### Volume per atom and density for a set of crystals that contain nitrogen

Below you will find 17 crystals that contain nitrogen with their volume per atom and density, all of them computed with PBE in VASP.

```json
[
  {"crystal": "TiMoN", "structure": "Imma", "volume per atom (Å³)": 12.15, "density (g/cm³)": 7.193},
  {"crystal": "Sc2Al3InN6", "structure": "Cm", "volume per atom (Å³)": 10.42, "density (g/cm³)": 4.909},
  {"crystal": "HfTaNb2N4", "structure": "P-6m2", "volume per atom (Å³)": 11.05, "density (g/cm³)": 11.292},
  {"crystal": "Hf5CN4", "structure": "C2/m", "volume per atom (Å³)": 11.85, "density (g/cm³)": 13.463},
  {"crystal": "LaYN2", "structure": "P-1", "volume per atom (Å³)": 16.74, "density (g/cm³)": 6.345},
  {"crystal": "Ti2MoN3", "structure": "Immm", "volume per atom (Å³)": 9.77, "density (g/cm³)": 6.622},
  {"crystal": "AgS3N", "structure": "R3c", "volume per atom (Å³)": 18.98, "density (g/cm³)": 3.816},
  {"crystal": "AlGa4N5", "structure": "Imm2", "volume per atom (Å³)": 11.54, "density (g/cm³)": 5.411},
  {"crystal": "Ti2InN", "structure": "P6_3/mmc", "volume per atom (Å³)": 14.55, "density (g/cm³)": 6.408},
  {"crystal": "Hf4TaN5", "structure": "I4/mmm", "volume per atom (Å³)": 11.47, "density (g/cm³)": 13.965},
  {"crystal": "Fe3N4", "structure": "Fd-3m", "volume per atom (Å³)": 8.97, "density (g/cm³)": 5.913},
  {"crystal": "Sc2Ga3InN6", "structure": "P3m1", "volume per atom (Å³)": 10.92, "density (g/cm³)": 6.308},
  {"crystal": "Hf3TaW2N6", "structure": "P-6", "volume per atom (Å³)": 11.74, "density (g/cm³)": 13.766},
  {"crystal": "ZrTiN2", "structure": "P2/m", "volume per atom (Å³)": 10.91, "density (g/cm³)": 6.356},
  {"crystal": "Ga4AsP2N", "structure": "Pm", "volume per atom (Å³)": 18.92, "density (g/cm³)": 4.714},
  {"crystal": "Cu4SnN4", "structure": "P-43m", "volume per atom (Å³)": 12.35, "density (g/cm³)": 6.410},
  {"crystal": "Al2Ga3In3N8", "structure": "P3m1", "volume per atom (Å³)": 13.04, "density (g/cm³)": 5.728}
]
```

Comparing the density with the volume per atom, there is no clear relation between them for this set of crystals. To get the density, divide the mean atomic mass by the volume per atom. If the mass is in u and the volume in Å³, a factor of 1.6605 converts the result to g/cm³. The 4 crystals that contain hafnium have a mean density of 13.121 g/cm³, the others one of 5.856 g/cm³.

Whether every one of these crystals can be made is not something these calculations can tell us, and a few exist only on paper.